Calculated maximum gap near the Fermi level and maximum shift of a host atom of point defects in crystals that contain magnesium

This table lists 13 point defects in crystals that contain magnesium together with their maximum gap near the Fermi level and maximum shift of a host atom, each computed with LDA as implemented in SIESTA.

| crystal | crystal structure | defect | max. gap near the Fermi level (eV) | max. shift of a host atom (Å) |
|---|---|---|---|---|
| Mg3Cd3Te2S4 | Pm | Cd-on-Mg antisite (site 1 of 3), cell of 48 atoms | 1.0 | 0.07 |
| KMgF3 | cubic perovskite | Mg vacancy, cell of 39 atoms | 7.3 | 0.09 |
| Mg8SiGe3 | Pm-3m | Mg vacancy, cell of 23 atoms | 0.3 | 0.12 |
| MgZnF4 | Cmmm | Zn vacancy, −2% biaxial strain in the (001) plane, cell of 23 atoms | 5.7 | 0.14 |
| Mg2ZnCdO4 | P3m1 | Zn vacancy, cell of 31 atoms | 1.1 | 0.20 |
| MgSe | rock salt | Cu interstitial, cell of 33 atoms | 1.8 | 0.24 |
| MgZnO2 | Cm | O vacancy (site 5 of 6), cell of 23 atoms | 2.1 | 0.24 |
| MgHgTe2 | R3m | Te-on-Hg antisite, cell of 28 atoms | 0.8 | 0.33 |
| MgZnCdTe3 | P3m1 | Cd vacancy, cell of 23 atoms | 1.1 | 0.34 |
| MgTe | Imm2 | Te vacancy, +0.5% biaxial strain in the (110) plane, cell of 31 atoms | 1.9 | 0.47 |
| MgCd2S3 | P3m1 | S vacancy (next to 1 Cd and 3 Mg), cell of 23 atoms | 1.7 | 0.78 |
| CaMg3H8 | Immm | Mg vacancy (site 2 of 2), cell of 23 atoms | 1.4 | 0.80 |
| MgZn2O3 | Cmc2_1 | O interstitial, cell of 25 atoms | 1.8 | 1.00 |

The data provide no clear evidence of a correlation between the maximum gap near the Fermi level and the maximum shift of a host atom.